We ran LDA calculations in the unnamed plane-wave code for 14 crystals that contain nickel, and the table shows the resulting volume per atom and bulk modulus.

\begin{tabular}{lrrr}
\hline
crystal & structure & volume per atom (Å³) & bulk modulus (GPa) \\
\hline
TiNi5 & F-43m & 10.951 & 237.1 \\
MnAlNiIr & Pmmm & 12.361 & 225.1 \\
Mn4Co3Ni & P4/mmm & 10.847 & 223.4 \\
Mn6NiIrN2 & P4/mmm & 9.766 & 338.1 \\
CoNiSi & half-Heusler & 11.960 & 195.3 \\
NiCu2Hg & P4/mmm & 12.650 & 177.9 \\
MnAlNiAu & Pmmm & 12.890 & 186.0 \\
NiAuSn8 & C222 & 22.865 & 70.2 \\
AlNi2Mo & Heusler & 12.142 & 232.0 \\
NiPdSi2 & P2\_1/m & 12.933 & 188.3 \\
Co3Ni2Si10 & C2/m & 12.331 & 196.4 \\
CoNiPt4 & P4/nmm & 13.295 & 277.6 \\
CaCoNiSi2 & I-4m2 & 14.215 & 126.8 \\
CaHfNi2C2 & P-4m2 & 13.610 & 146.5 \\
\hline
\end{tabular}

Crystals with a higher bulk modulus tend to have a smaller volume per atom, though not in every case. An example that goes the other way: the bulk modulus of CoNiPt4 (277.6 GPa) is higher than that of CoNiSi (195.3 GPa), and still CoNiPt4 has a larger volume per atom, 13.295 Å³ compared with 11.960 Å³. Of all entries, NiAuSn8 has the lowest bulk modulus and Mn6NiIrN2 the highest, at 70.2 GPa and 338.1 GPa respectively. If you split the table, the 4 crystals that contain manganese come to a mean bulk modulus of 243.2 GPa, compared with 184.8 GPa for the rest.